**Substitution energy, distance to the site's neighbours and change in volume per atom in point defects in crystals that contain magnesium, calculated values**

Below are 8 point defects in crystals that contain magnesium. For each, the table gives substitution energy, distance to the site's neighbours and change in volume per atom as calculated with LDA in SIESTA 5.4.2.

```
crystal	crystal structure	defect	substitution energy (eV)	mean distance to neighbours (Å)	change in volume (%)
MgAgSb	half-Heusler	S-doped, cell of 24 atoms	0.0	2.74	-1.39
MgO2	Pa-3	Pb-doped, cell of 48 atoms	5.2	2.42	3.94
MgCdI2Br2	Pmm2	Se-doped, cell of 24 atoms	1.9	2.56	-2.03
Mg4GeSnO8	P3m1	Ag-doped, cell of 28 atoms	6.5	2.28	2.63
CaMg2Bi2	P-3m1	Sn-doped, cell of 30 atoms	0.8	2.97	-0.58
Mg2Si	antifluorite	N-doped, cell of 24 atoms	0.0	2.67	-2.94
Mg4TeSe3	P-43m	As-doped, cell of 32 atoms	2.9	2.59	0.19
Mg3SeS2	P3m1	Te-doped, cell of 24 atoms	1.6	2.70	3.23
```

Distance to the site's neighbours and substitution energy tend to move in opposite directions. Where the distance to the site's neighbours is larger, the substitution energy is mostly lower. Compare Sn-doped CaMg2Bi2 with N-doped Mg2Si. Sn-doped CaMg2Bi2 has the larger distance to the site's neighbours (2.97 Å against 2.67 Å), but its substitution energy is higher (0.8 eV against 0.0 eV). All defects are neutral. Energies refer to exchange of atoms with the pure elements.